## Band gap and mean nearest-neighbour distance of crystals of space group Amm2

This table holds calculated values of the band gap and mean nearest-neighbour distance for 13 crystals of space group Amm2. The calculations were done in Quantum ESPRESSO 7.5 at the PBE level. Unlike the other columns, the mean atomic mass needs no calculation of the crystal. The formula fixes it.

```
crystal      mean atomic mass (u)  band gap (eV)  mean nearest-neighbour distance (Å)
Ta2WMo3                     138.9          0.000                                2.732
Ga3InSb4                    101.4          0.000                                2.711
Sr2Zr2P3Cl3                  55.7          0.000                                2.672
W2Si3Ge                      87.4          0.000                                2.627
Zr2HfTiSe8                   86.7          0.324                                2.576
CoWSi                        90.3          0.000                                2.422
Ca2HfSnO6                    47.3          3.049                                2.114
Ca2ZrSnO6                    38.6          2.872                                2.072
NaLaTi2O6                    35.4          2.163                                2.052
CsLiTa2O6                    59.8          2.754                                2.017
Ca2TiSnO6                    34.3          2.619                                2.005
NbWO5                        51.0          0.000                                1.928
IrMoO5                       52.6          0.000                                1.896
```

There is a general tendency for the mean nearest-neighbour distance to be larger in crystals whose mean atomic mass is higher. Compare IrMoO5 with NaLaTi2O6. Although the mean atomic mass of IrMoO5 (52.6 u) is higher than that of NaLaTi2O6 (35.4 u), the mean nearest-neighbour distance of IrMoO5 (1.896 Å) is smaller than that of NaLaTi2O6 (2.052 Å). Consider Ca2TiSnO6 2.005 Å, Ca2ZrSnO6 2.072 Å, Ca2HfSnO6 2.114 Å. Here a single element is replaced by the one below it in the same group, and each time the mean nearest-neighbour distance increases.